Calculated shear modulus, longitudinal speed of sound and mean nearest-neighbour distance for crystals of four elements

The table below lists the shear modulus, longitudinal speed of sound and mean nearest-neighbour distance of 8 crystals of four elements, all calculated with SevenNet-l3i5 in SevenNet.

```
crystal     structure  shear modulus (GPa)  longitudinal speed of sound (km/s)  mean nearest-neighbour distance (Å)
TiFeCu2Se4      I-42m                10.97                                 3.5                               2.4384
Ga2In2SbN3         P1                13.46                                 3.1                               2.1002
TiCoNiSi6        Imm2                45.27                                 6.7                               2.3665
HfRuSn2O6        C2/m                49.06                                 5.4                               2.1165
NbCr2MoN2        P4mm                60.79                                 5.8                               2.1063
NbAlPb2O6      P4/mmm                90.69                                 5.9                               2.1123
ZrHfCN           P2/m               132.92                                 6.4                               2.2943
Ti2TaVC4         C2/m               169.15                                 8.1                               2.1393
```

Of the crystals listed, Ti2TaVC4 has the highest longitudinal speed of sound, at 8.1 km/s, whilst Ga2In2SbN3 has the lowest, at 3.1 km/s. Where the shear modulus is higher, the longitudinal speed of sound is mostly higher as well, though not in every case. It does not hold for NbCr2MoN2 against TiCoNiSi6: shear modulus 60.79 GPa against 45.27 GPa, but longitudinal speed of sound 5.8 km/s against 6.7 km/s, so the longitudinal speed of sound of NbCr2MoN2 is lower.